**Computed formation energy and density of states near the Fermi level of crystals that contain tantalum**

The values of formation energy and density of states near the Fermi level in the table come from PBE calculations in VASP on 10 crystals that contain tantalum. The column for mean atomic mass follows directly from each formula and involves no calculation of the crystal.

| crystal | structure | formation energy (eV/atom) | mean atomic mass (u) | DOS within 0.2 eV of the Fermi level (states/eV per atom) |
|---|---|---|---|---|
| TaGe3 | Pm-3n | 0.2448 | 100 | 1.00 |
| Ta2CuAu | Pmmm | 0.0514 | 156 | 0.78 |
| Ti4TaCN4 | Imm2 | -1.4363 | 44 | 0.41 |
| Ta2Se | P4/nmm | -0.4437 | 147 | 0.64 |
| TiTaAlC | P-3m1 | -0.6623 | 67 | 0.28 |
| SrCaTa2O6 | P4/mmm | -2.8231 | 59 | 0.25 |
| Ta3Co2Mo | Fmm2 | -0.1946 | 126 | 0.90 |
| Sr2LaTaAs4 | C2/m | -0.9707 | 99 | 0.21 |
| TiTa | CsCl type | 0.1157 | 114 | 2.07 |
| Ta2Nb2MoC5 | R-3m | -0.4858 | 70 | 0.40 |

The table places TaGe3 at the top in formation energy, with 0.2448 eV/atom, and SrCaTa2O6 at the bottom, with -2.8231 eV/atom. A higher density of states near the Fermi level tends to go with a higher formation energy in this set. Ti4TaCN4 and TiTaAlC run against this tendency: Ti4TaCN4 has the higher density of states near the Fermi level of the two (0.41 states/eV per atom against 0.28 states/eV per atom), yet its formation energy, -1.4363 eV/atom, is lower than that of TiTaAlC, -0.6623 eV/atom. These results leave open whether all of the crystals can be made. Several exist only on paper.